## Crystals that contain gallium: calculated minimum direct gaps

Listed below are 13 crystals that contain gallium together with their minimum direct gaps. These values were obtained from TPSS calculations in VASP. The crystal structures used here had previously been relaxed with PBE. The mean atomic mass listed in the table is obtained from the formula and not from the calculations.

| crystal | minimum direct gap (eV) | mean atomic mass (u) |
|---|---|---|
| GaCuTe2 (I-42d) | 0.3 | 97 |
| Al2GaInSb4 (Pm) | 0.2 | 91 |
| Al2GaSb3 (Imm2) | 0.9 | 81 |
| Al3Ga2SbAs4 (R3m) | 0.2 | 64 |
| GaInP2 (P3m1) | 0.8 | 62 |
| GaIn3O6 (R3) | 1.3 | 51 |
| Al2GaAs2P (Imm2) | 1.8 | 51 |
| Al5GaAs4P2 (Cm) | 1.7 | 47 |
| ScGaIn2O6 (R3) | 2.5 | 44 |
| ScGaO3 (R-3) | 4.5 | 33 |
| Al4GaInN6 (Cm) | 2.3 | 31 |
| Ga2InB3N6 (P3m1) | 0.4 | 31 |
| ScAlGa2O6 (Cm) | 3.4 | 31 |

The 3 crystals that contain scandium have a mean minimum direct gap of 3.5 eV, compared with 1.0 eV for the remaining crystals. As a rule, though not without exceptions, the crystals with the higher mean atomic mass are those with the smaller minimum direct gap. This does not hold for Al2GaAs2P and Ga2InB3N6. The mean atomic mass is 51 u for Al2GaAs2P and 31 u for Ga2InB3N6, whereas the minimum direct gap is 1.8 eV for Al2GaAs2P and 0.4 eV for Ga2InB3N6, so that the minimum direct gap of Al2GaAs2P is larger.